## Band gap and mean nearest-neighbour distance across a set of crystals of space group Imm2 that contain phosphorus

This section looks at 8 crystals of space group Imm2 that contain phosphorus. For each of them, the band gap and mean nearest-neighbour distance were calculated with LDA, using SIESTA.

| crystal | band gap (eV) | mean nearest-neighbour distance (Å) |
|---|---|---|
| In7P6N | 0.0 | 2.43 |
| Ga2In3As4P | 0.0 | 2.52 |
| TiVP2 | 0.0 | 2.39 |
| Ga3AsP2 | 1.3 | 2.36 |
| GaIn4As4P | 0.0 | 2.55 |
| In3As2P | 0.0 | 2.57 |
| In5Sb3P2 | 0.0 | 2.62 |
| AlGa2P3 | 1.5 | 2.35 |

In most cases, a crystal with a larger band gap has a smaller mean nearest-neighbour distance. Among these crystals, the mean nearest-neighbour distance is largest for In5Sb3P2 (2.62 Å) and smallest for AlGa2P3 (2.35 Å).